Data memo: formation energy, lattice parameter a, minimum optical phonon frequency and maximum zone-centre phonon frequency without LO shift of crystals of space group P4/nmm that contain germanium

For each of 8 crystals of space group P4/nmm that contain germanium, the formation energy, lattice parameter a, minimum optical phonon frequency and maximum zone-centre phonon frequency without LO shift were calculated with PET-OMAD-S using UPET and are given in the table below.

\begin{tabular}{lrrrr}
\hline
crystal & formation energy (eV/atom) & a (Å) & min. optical phonon at Γ (cm⁻¹) & max. phonon at Γ, no LO shift (cm⁻¹) \\
\hline
Be2CdGe2 & 0.250 & 3.873 & -55 & 535 \\
PdIrGe & -0.293 & 3.875 & 33 & 286 \\
CaZn2Ge2 & -0.369 & 4.208 & 33 & 260 \\
TaWGe & -0.099 & 3.728 & 65 & 250 \\
TaVGe & -0.435 & 3.574 & 70 & 315 \\
LiBe2Ge2 & -0.028 & 3.747 & 70 & 629 \\
TiPdGe & -0.508 & 3.720 & 75 & 333 \\
VPdGe & -0.376 & 3.628 & 81 & 292 \\
\hline
\end{tabular}

The extremes of lattice parameter a are 4.208 Å for CaZn2Ge2 and 3.574 Å for TaVGe. As a rule, the minimum optical phonon frequency is lower for the crystals whose lattice parameter a is larger. Compare CaZn2Ge2 and Be2CdGe2. The lattice parameter a is 4.208 Å for CaZn2Ge2 and 3.873 Å for Be2CdGe2, and the minimum optical phonon frequency is 33 cm⁻¹ for CaZn2Ge2 and −55 cm⁻¹ for Be2CdGe2. The crystal with the larger lattice parameter a thus has the higher minimum optical phonon frequency, against the tendency. With a lattice parameter a of 3.873 Å for Be2CdGe2 and 3.875 Å for PdIrGe, the two are almost equal in lattice parameter a. Their minimum optical phonon frequency, at −55 cm⁻¹ and 33 cm⁻¹, is not.

Phonon frequencies listed as negative are imaginary. A structure with any such frequency is not stable in this form.